For this numerical experiment the bulk modulus, density and lattice parameter a of 8 crystals of space group Pm-3 were calculated with HSE06, using the unnamed plane-wave code, and the results are collected in the following table. No calculation was needed for the mean atomic mass, which is obtained directly from the chemical formula.

| crystal | bulk modulus (GPa) | density (g/cm³) | a (Å) | mean atomic mass (u) |
|---|---|---|---|---|
| RhIrW6 | 335 | 18.899 | 4.9712 | 175 |
| Ta6RhIr | 254 | 16.952 | 5.1332 | 173 |
| V6CoRh | 247 | 7.683 | 4.6576 | 58 |
| Nb6CoRh | 220 | 9.098 | 5.0824 | 90 |
| Ta6AlNi | 199 | 14.472 | 5.1224 | 146 |
| V6GeSn | 196 | 7.376 | 4.8186 | 62 |
| V6SnSb | 193 | 7.740 | 4.8933 | 68 |
| V6SnPb | 182 | 8.717 | 4.9367 | 79 |

Crystals with a higher density tend to have a higher mean atomic mass as well, although the trend is not strict. Not all crystals follow the trend, as V6CoRh and V6GeSn show. The density is higher for V6CoRh (7.683 g/cm³ versus 7.376 g/cm³), but the mean atomic mass of V6CoRh, 58 u, is lower than that of V6GeSn, 62 u. The comparison of V6GeSn and V6CoRh shows that heavier atoms do not by themselves mean a higher density. The atoms of V6GeSn take up more room, 13.99 Å³ against 12.63 Å³ per atom, and since density is mean atomic mass over volume per atom, this makes V6GeSn the less dense crystal. For the 4 crystals that contain vanadium, the mean density is 7.879 g/cm³, and for all other crystals in the table it is 14.855 g/cm³. Of all the crystals listed, RhIrW6 shows the highest density (18.899 g/cm³) and V6GeSn the lowest (7.376 g/cm³).